### Point defects in crystals that contain iron, change in volume per atom and distance to the site's neighbours

Below are change in volume per atom and distance to the site's neighbours of 9 point defects in crystals that contain iron, calculated with EAM using LAMMPS.

| crystal | crystal structure | defect | change in volume (%) | mean distance to neighbours (Å) |
|---|---|---|---|---|
| Fe3Co | P4/mmm | 12.5% Pd | 0.840 | 2.5123 |
| ZrFe2 | cubic Laves | 12.5% Ta | -0.633 | 2.8665 |
| Fe | fcc | Ag-doped, cell of 27 atoms | 2.336 | 2.6372 |
| Fe3Co5Pd2 | P3m1 | 11.1% Al | 1.386 | 2.6356 |
| FeCo2Ni | P4/mmm | 25% Cu | 0.066 | 2.5252 |
| Fe2Co3Ni3 | Fmmm | 16.7% Al | 2.565 | 2.5602 |
| FeCo2 | P-3m1 | 25% Pt | 1.181 | 2.5358 |
| FeNi3 | Cu3Au type | 11.1% Ti | 0.918 | 2.5630 |
| Fe3Co4 | I4mm | 12.5% Pd | 2.176 | 2.5111 |

The change in volume per atom says little about the distance to the site's neighbours here. Fe2Co3Ni3 with 16.7% Al tops the table in change in volume per atom with 2.565 %, while ZrFe2 with 12.5% Ta sits at the bottom with -0.633 %.